This table covers 17 crystals that contain zirconium and gives volume per atom, density and formation energy for each. The values come from SevenNet-l3i5 calculations run in SevenNet 0.13.0.

```json
[
  {"crystal": "ZrSnS4", "structure": "Pc", "volume per atom (Å³)": 21.2, "density (g/cm³)": 4.4, "formation energy (eV/atom)": -0.7904},
  {"crystal": "ZrV3Si8", "structure": "C222", "volume per atom (Å³)": 13.7, "density (g/cm³)": 4.7, "formation energy (eV/atom)": -0.4622},
  {"crystal": "Zr3SiO8", "structure": "P2/m", "volume per atom (Å³)": 12.0, "density (g/cm³)": 5.0, "formation energy (eV/atom)": -3.0129},
  {"crystal": "ZrTiO4", "structure": "I4_1/a", "volume per atom (Å³)": 11.1, "density (g/cm³)": 5.1, "formation energy (eV/atom)": -3.1696},
  {"crystal": "BaCaZr2O6", "structure": "P4/mmm", "volume per atom (Å³)": 14.9, "density (g/cm³)": 5.1, "formation energy (eV/atom)": -3.1467},
  {"crystal": "ZrTiO4", "structure": "P2_1", "volume per atom (Å³)": 11.1, "density (g/cm³)": 5.1, "formation energy (eV/atom)": -3.1407},
  {"crystal": "Sr2ZrSnO6", "structure": "I4/m", "volume per atom (Å³)": 14.1, "density (g/cm³)": 5.7, "formation energy (eV/atom)": -2.7397},
  {"crystal": "Sc2ZrPbO6", "structure": "I-42m", "volume per atom (Å³)": 12.9, "density (g/cm³)": 6.3, "formation energy (eV/atom)": -2.7826},
  {"crystal": "SrZr2PbO6", "structure": "P4/mmm", "volume per atom (Å³)": 14.9, "density (g/cm³)": 6.4, "formation energy (eV/atom)": -2.7818},
  {"crystal": "Zr2N", "structure": "rutile", "volume per atom (Å³)": 16.4, "density (g/cm³)": 6.7, "formation energy (eV/atom)": -1.2468},
  {"crystal": "ZrHf2SnO8", "structure": "Cm", "volume per atom (Å³)": 14.4, "density (g/cm³)": 6.7, "formation energy (eV/atom)": -2.9941},
  {"crystal": "ZrTe", "structure": "NiAs type", "volume per atom (Å³)": 24.2, "density (g/cm³)": 7.5, "formation energy (eV/atom)": -0.8452},
  {"crystal": "ZrTiPb2O6", "structure": "Fm-3m", "volume per atom (Å³)": 13.6, "density (g/cm³)": 7.9, "formation energy (eV/atom)": -2.3375},
  {"crystal": "ZrHfTiN3", "structure": "Imm2", "volume per atom (Å³)": 11.3, "density (g/cm³)": 8.8, "formation energy (eV/atom)": -1.7284},
  {"crystal": "ZrRh3B2", "structure": "P6/mmm", "volume per atom (Å³)": 12.9, "density (g/cm³)": 9.1, "formation energy (eV/atom)": -0.6026},
  {"crystal": "ZrHf3O8", "structure": "P-42m", "volume per atom (Å³)": 11.4, "density (g/cm³)": 9.2, "formation energy (eV/atom)": -3.4511},
  {"crystal": "ZrIr3", "structure": "Cu3Au type", "volume per atom (Å³)": 15.8, "density (g/cm³)": 17.5, "formation energy (eV/atom)": -0.7106}
]
```

The density does not follow the formation energy in any clear way. The density ranges from 4.4 g/cm³ for ZrSnS4 to 17.5 g/cm³ for ZrIr3.